For 6 crystals that contain nitrogen, the table gives the minimum direct gaps as calculated with PBEsol0. The calculations were run in the unnamed plane-wave code. I should mention that the geometries were relaxed with PBE before these calculations were done. The mean atomic mass needs no calculation of this kind, since it follows from the formula of each crystal.

```
crystal    structure  mean atomic mass (u)  minimum direct gap (eV)
MgSnN2           R3m                  42.8                      1.2
Ga3InN4         Amm2                  47.5                      2.4
Ga3InN4           Pm                  47.5                      2.6
Al3InN4           Pm                  31.5                      3.9
MgSiN2           R3m                  20.1                      3.4
Sc2AlInN4         Cm                  36.0                      3.4
```

Crystals with a larger minimum direct gap mostly have a lower mean atomic mass. Compare Ga3InN4 (Pm) and MgSnN2: the minimum direct gap is larger for Ga3InN4 (Pm) (2.6 eV, against 1.2 eV), but the mean atomic mass is higher (47.5 u, against 42.8 u). Of all the crystals here, Al3InN4 has the largest minimum direct gap (3.9 eV), while MgSnN2 has the smallest (1.2 eV).